Calculated with r2SCAN in the unnamed code, the distance to the site's neighbours, change in volume per atom and maximum gap near the Fermi level of 11 point defects in crystals that contain magnesium are collected in the table below.

```
crystal      crystal structure                                             defect  mean distance to neighbours (Å)  change in volume (%)  max. gap near the Fermi level (eV)
Mg2HfGeO6                   R3                         Al-doped, cell of 40 atoms                            1.938                 -1.83                                4.72
Mg2AsI                    P3m1  25% Te, −0.75% biaxial strain in the (0001) plane                            2.769                 -1.06                                1.78
Ba2MgAs2                Cmc2_1                         Sr-doped, cell of 30 atoms                            3.281                 -1.01                                1.23
MgPb5Se4S2                C2/m                         In-doped, cell of 48 atoms                            3.018                 -0.51                                0.62
Mg3Pb4Se4S3                R3m                                           8.33% Sn                            2.998                 -0.31                                0.55
MgS                     P6_3mc                         Hg-doped, cell of 48 atoms                            2.561                  0.56                                3.29
MgRhF6                     R-3                         Sb-doped, cell of 32 atoms                            1.890                  1.09                                2.08
MgZnCd2S4                 P3m1                          B-doped, cell of 32 atoms                            1.971                  1.63                                2.06
MgO2                      Pa-3                                            3.12% B                            1.255                  1.91                                2.33
Mg2Zn3S5                   R3m                                           6.67% Br                            2.703                  3.66                                2.73
Mg3BN3                P6_3/mmc                         Se-doped, cell of 56 atoms                            2.431                  3.91                                1.31
```

Where the distance to the site's neighbours is larger, the maximum gap near the Fermi level is usually smaller. The tendency fails for Hg-doped MgS and Sb-doped MgRhF6. Although Hg-doped MgS has the larger distance to the site's neighbours, 2.561 Å against 1.890 Å, its maximum gap near the Fermi level of 3.29 eV is larger than the 2.08 eV of Sb-doped MgRhF6. The comparison of Mg2Zn3S5 with 6.67% Br with B-doped MgZnCd2S4 gives one more exception. Although Mg2Zn3S5 with 6.67% Br has the larger distance to the site's neighbours (2.703 Å against 1.971 Å), its maximum gap near the Fermi level is larger than that of B-doped MgZnCd2S4 (2.73 eV against 2.06 eV). The largest maximum gap near the Fermi level in the table belongs to Al-doped Mg2HfGeO6, at 4.72 eV, and the smallest to Mg3Pb4Se4S3 with 8.33% Sn, at 0.55 eV. The distance to the site's neighbours barely differs between Al-doped Mg2HfGeO6 (1.938 Å) and B-doped MgZnCd2S4 (1.971 Å), while the maximum gap near the Fermi level does: 4.72 eV against 2.06 eV.